Crystals that contain indium compared by density and volume per atom

For 12 crystals that contain indium, the density and volume per atom given here were calculated with GFN1-xTB, using tblite. The mean atomic mass is included for reference. It is derived from the composition, not calculated.

| crystal | structure | mean atomic mass (u) | density (g/cm³) | volume per atom (Å³) |
|---|---|---|---|---|
| Al3GaInBP6 | Cm | 38.5 | 3.10 | 20.641 |
| GaIn2BN4 | Pm | 45.8 | 5.78 | 13.147 |
| ScAlGa2In4N8 | C2 | 48.9 | 5.99 | 13.556 |
| Al3GaInAs3P2 | Cm | 55.2 | 4.07 | 22.536 |
| Al2In3P5 | Imm2 | 55.3 | 3.79 | 24.250 |
| GaInP2 | P-4m2 | 61.6 | 4.25 | 24.064 |
| AlGa2InAs2P2 | Pm | 61.6 | 4.42 | 23.151 |
| Al3GaInAs5 | Cm | 64.0 | 4.67 | 22.753 |
| AlIn4P5 | Imm2 | 64.1 | 4.21 | 25.317 |
| GaIn3P4 | P-4m2 | 67.3 | 4.42 | 25.268 |
| AlGa2In2As5 | R3m | 77.1 | 5.24 | 24.409 |
| In4SbP3 | P-43m | 84.2 | 4.96 | 28.230 |

The density does not appear to follow the mean atomic mass in any systematic way for the crystals listed here. The 8 crystals that contain phosphorus have a mean density of 4.15 g/cm³, against 5.42 g/cm³ for the remaining entries.